The table below lists the shear modulus, formation energy and longitudinal speed of sound of 13 crystals of three elements, calculated with PBEsol in the unnamed plane-wave code.

| crystal | structure | shear modulus (GPa) | formation energy (eV/atom) | longitudinal speed of sound (km/s) |
|---|---|---|---|---|
| ZnHgSe2 | Pna2_1 | 19.7 | −0.43 | 3.5 |
| WMoN2 | Pmc2_1 | 234.0 | −0.51 | 7.3 |
| Sc4AlN5 | Immm | 162.6 | −1.86 | 10.0 |
| Sc5AlN6 | P-3m1 | 159.1 | −1.92 | 9.9 |
| GePb2C | P-4m2 | 13.1 | 1.03 | 3.0 |
| Na3CrF6 | P-31c | 17.9 | −2.75 | 4.7 |
| La2SbTe3 | P4/nmm | 32.8 | −1.36 | 3.8 |
| TiWN | P4/nmm | 106.5 | −0.40 | 5.9 |
| Be3CuS4 | P-43m | 25.0 | −0.82 | 6.5 |
| Nb5MnGe2 | P-4m2 | 95.0 | −0.31 | 6.1 |
| Ga4PN3 | P-43m | 80.1 | −0.33 | 6.8 |
| Si6SnC | Pm | 61.7 | 0.16 | 7.4 |
| TiSiO4 | C2 | 14.2 | −2.92 | 3.8 |

There was a general trend in the table for the shear modulus to be higher when the longitudinal speed of sound was higher. The trend did not hold for Si6SnC and TiWN: Si6SnC had the higher longitudinal speed of sound (7.4 km/s, against 5.9 km/s for TiWN), but its shear modulus, 61.7 GPa, was lower than that of TiWN, 106.5 GPa.

At the top of the range for shear modulus was WMoN2 with 234.0 GPa. At the bottom was GePb2C with 13.1 GPa. Taking only the 5 crystals that contain nitrogen gave a mean shear modulus of 148.5 GPa. The other crystals averaged 34.9 GPa. A similar longitudinal speed of sound did not mean a similar shear modulus: WMoN2 had 7.3 km/s and 234.0 GPa, Si6SnC had 7.4 km/s and 61.7 GPa.